### Computed distance to the site's neighbours and change in volume per atom for a set of point defects in crystals that contain zirconium

Listed below are 9 point defects in crystals that contain zirconium with their distance to the site's neighbours and change in volume per atom. All values were computed with PET-MAD-S 1.6 using UPET.

```
crystal,crystal structure,defect,mean distance to neighbours (Å),change in volume (%)
ZrO2,I4_1/amd,25% F,2.1857,0.369
ZrGaH3,Cmcm,"F-doped, cell of 30 atoms",2.1998,2.582
Zr4Ti4N5,P-4m2,20% C,2.2186,1.455
ZrTa2C3,Pmmn,16.7% N,2.3150,-0.766
ZrWN2,P-6,11.1% Bi,2.3500,1.075
Zr2Hf3C5,R-3m,6.67% N,2.3528,-0.623
ZrHfSeC,R3m,"14.3% P, −2.4% biaxial strain in the (0001) plane",2.7112,-0.821
ZrZn2,cubic Laves,"Nb-doped, cell of 24 atoms",3.0298,-1.236
Zr3Hf,P6_3/mmc,8.33% Na,3.2196,-0.166
```

A larger distance to the site's neighbours generally goes with a smaller change in volume per atom. The trend does not hold for Zr4Ti4N5 with 20% C against ZrO2 with 25% F. Although Zr4Ti4N5 with 20% C has a larger distance to the site's neighbours, 2.2186 Å compared with 2.1857 Å, its change in volume per atom of 1.455 % is larger than the 0.369 % of ZrO2 with 25% F.

For the 3 entries that contain carbon, the mean change in volume per atom comes to -0.737 %. For the rest it is 0.680 %. With almost equal distances to the site's neighbours, 2.1857 Å for ZrO2 with 25% F and 2.1998 Å for F-doped ZrGaH3, the two crystals still differ markedly in change in volume per atom: 0.369 % against 2.582 %.